Crystals that contain antimony, calculated volume per atom and minimum optical phonon frequency

The following table gives volume per atom and minimum optical phonon frequency for 9 crystals that contain antimony. These are calculated values, obtained with VASP at the r2SCAN level.

| crystal | structure | volume per atom (Å³) | min. optical phonon at Γ (cm⁻¹) |
|---|---|---|---|
| GaSbN2 | R-3m | 12.356 | -245.61 |
| Cu2AgSb | F-43m | 16.602 | 33.84 |
| NbRuSb | half-Heusler | 19.500 | 187.27 |
| MgPtSb | half-Heusler | 20.715 | 134.97 |
| Ga4SbP3 | P-43m | 22.201 | 87.20 |
| Ga4SbAsP2 | R3m | 22.889 | 40.09 |
| KAg2Sb | Heusler | 23.618 | 22.92 |
| AlGaSbP | R3m | 24.464 | 77.12 |
| Ga3SbAs2 | Imm2 | 24.661 | 65.46 |

- In this table there is no clear relationship between volume per atom and minimum optical phonon frequency.
- Averaged over the 3 crystals that contain phosphorus, the volume per atom is 23.185 Å³. For the others the mean is 19.575 Å³.
- For volume per atom, the extremes are Ga3SbAs2 at 24.661 Å³ and GaSbN2 at 12.356 Å³, the former being the largest and the latter the smallest in the table.

The phonon table reports imaginary frequencies as negative numbers. A structure showing such a value is not stable in the form considered.